# Crystals of three elements: minimum direct gaps

The minimum direct gaps listed here for 16 crystals of three elements are calculated values (G0W0@PBE, VASP). Structures were relaxed beforehand with PBE. The mean atomic mass follows directly from each formula and is not an output of the calculations.

| crystal | minimum direct gap (eV) | mean atomic mass (u) |
|---|---|---|
| NaAsF6 (R-3) | 9.4 | 26.5 |
| TiGeO4 (P-4m2) | 3.3 | 30.7 |
| CaAs2O6 (P-31m) | 5.8 | 31.8 |
| SnSiO4 (I-4) | 6.0 | 35.1 |
| CaCdF4 (P4/mmm) | 7.1 | 38.1 |
| TiSnO4 (I-4m2) | 4.3 | 38.4 |
| Mg2PBr (R3m) | 1.4 | 39.9 |
| Y3ScO6 (R3) | 6.2 | 40.8 |
| LiNbS2 (P6_3/mmc) | 2.0 | 41.0 |
| AlGa3P4 (Cm) | 2.2 | 45.0 |
| Rb2HfF6 (P-3m1) | 10.5 | 51.5 |
| AlIn3N4 (Cmmm) | 0.8 | 53.4 |
| NaBiO2 (P4mm) | 2.3 | 66.0 |
| Ga6As5P (Cm) | 1.1 | 68.7 |
| ZrHf3S8 (P-4m2) | 1.3 | 73.6 |
| InAlSb2 (R3m) | 0.8 | 96.3 |

On the whole, the minimum direct gap is smaller for crystals whose mean atomic mass is higher. An exception: Rb2HfF6 has a higher mean atomic mass than TiGeO4 (51.5 u against 30.7 u), yet its minimum direct gap is larger (10.5 eV against 3.3 eV). Close in mean atomic mass (40.8 u, 41.0 u), Y3ScO6 and LiNbS2 are clearly apart in minimum direct gap (6.2 eV, 2.0 eV). Crystals that contain fluorine (3 in the table) average 9.0 eV in minimum direct gap, while the others average 2.9 eV.